Using CP2K with PBE, the density, formation energy and mean nearest-neighbour distance were calculated for 15 crystals that contain tin, and the results are gathered in the table.

```
crystal	structure	density (g/cm³)	formation energy (eV/atom)	mean nearest-neighbour distance (Å)
GeSnO4	P-4m2	6.228	-1.209	1.95
TiSn3O8	R-3	6.533	-1.685	2.04
HfSn3O8	P-4m2	7.678	-1.853	2.05
TiTaSn2O6	P4/mmm	7.221	-2.145	2.14
Re6GeSnC2	P4/mmm	15.874	0.561	2.22
Si11Sn	Cm	2.747	0.061	2.38
RbKSn2O3	R-3m	3.997	-1.331	2.39
GeSnPbC	R3m	7.277	0.761	2.39
Si5Ge6Sn	Cm	4.127	0.054	2.44
Ni5PdSn2	Pmm2	9.511	-0.116	2.59
SiSn3	R3m	4.893	0.128	2.70
ZrTa3Nb2Sn2	Pmm2	11.226	-0.036	2.72
LiTlSnAs2	P-4m2	5.250	-0.140	2.82
GeSnSb4Te8	P1	5.687	-0.055	2.88
MgCd2Ag4Sn	R-3m	8.220	-0.047	2.90
```

At one end of the range sits Re6GeSnC2, with a density of 15.874 g/cm³. At the other end is Si11Sn, with 2.747 g/cm³. Knowing the formation energy of a crystal here tells us little about its density. On average, the density comes to 3.922 g/cm³ for the 3 crystals that contain silicon and to 7.892 g/cm³ for the others.